Calculated Young's modulus, elastic constant C33 and formation energy of crystals that contain titanium

Listed below are 10 crystals that contain titanium with their Young's modulus, elastic constant C33 and formation energy. All values were calculated with PET-OMAD-S in UPET.

| crystal | structure | Young's modulus (GPa) | C33 (GPa) | formation energy (eV/atom) |
|---|---|---|---|---|
| TiGeSnC | P3m1 | 77.31 | 198.8 | 0.45 |
| ZrTiTa12 | R-3 | 69.01 | 198.9 | 0.03 |
| TiTaVAl5 | P4/mmm | 184.07 | 192.9 | −0.29 |
| Ti2CuAu | P4mm | 172.84 | 222.1 | −0.33 |
| BaTiAg2Sb4 | P4mm | 48.13 | 68.7 | −0.34 |
| Ti3Al2W3C4 | P3m1 | 314.57 | 334.4 | −0.55 |
| Hf4TiTa5Si6 | P3 | 200.40 | 320.9 | −0.71 |
| Ti5S4 | I4/m | 150.62 | 196.2 | −1.43 |
| Ti3Nb2N5 | I4/mmm | 381.89 | 544.0 | −1.65 |
| Hf4Ti2CN5 | P-3m1 | 361.71 | 535.8 | −1.67 |

Where the Young's modulus is higher, the formation energy is mostly lower. This does not hold for TiGeSnC and BaTiAg2Sb4. The Young's modulus of TiGeSnC is higher (77.31 GPa against 48.13 GPa), but its formation energy is higher, at 0.45 eV/atom against −0.34 eV/atom. A further exception is found for TiTaVAl5 and Ti5S4: TiTaVAl5 has the higher Young's modulus (184.07 GPa against 150.62 GPa), yet its formation energy is higher than that of Ti5S4 (−0.29 eV/atom against −1.43 eV/atom). Of all crystals listed, TiGeSnC has the highest formation energy, at 0.45 eV/atom, and Hf4Ti2CN5 the lowest, at −1.67 eV/atom.

These results say nothing about whether each crystal can be made, and some of the crystals exist only on paper.